We look at 12 crystals of space group P3m1. The table gives their volume per atom, density and formation energy. The values were calculated in UPET with PET-MAD-S 1.6. The mean atomic mass was worked out from the formula. It is not a result of the calculations.

| crystal | volume per atom (Å³) | density (g/cm³) | formation energy (eV/atom) | mean atomic mass (u) |
|---|---|---|---|---|
| Al2GaBi3 | 32.305 | 6.431 | −0.01 | 125.1 |
| Hg2PbSeS2 | 30.300 | 6.864 | −0.30 | 125.2 |
| ZnPbSe2 | 30.268 | 5.905 | −0.61 | 107.6 |
| BeCdHgSe3 | 25.009 | 6.185 | −0.55 | 93.2 |
| InCuAu2 | 17.892 | 13.278 | 0.06 | 143.1 |
| Si6GeC | 17.850 | 2.944 | 0.26 | 31.6 |
| Ga3SbN2 | 16.004 | 6.207 | −0.30 | 59.8 |
| Nb4CS3 | 14.798 | 6.730 | −0.87 | 60.0 |
| ScGa2InN4 | 13.168 | 5.600 | −0.77 | 44.4 |
| AlGa4SbN6 | 12.236 | 5.787 | −0.52 | 42.6 |
| LiAgB2H8 | 9.969 | 2.006 | −0.06 | 12.0 |
| SnC5 | 9.002 | 5.496 | 1.22 | 29.8 |

The volume per atom ranges from 9.002 Å³ for SnC5 to 32.305 Å³ for Al2GaBi3. Crystals with a higher mean atomic mass mostly have a larger volume per atom as well.

Compare InCuAu2 and Al2GaBi3. The mean atomic mass is higher for InCuAu2, 143.1 u against 125.1 u. Still, the volume per atom of InCuAu2 is smaller, 17.892 Å³ against 32.305 Å³. 3 crystals in the table contain selenium. Their mean volume per atom is 28.526 Å³. The other crystals have a mean volume per atom of 15.914 Å³.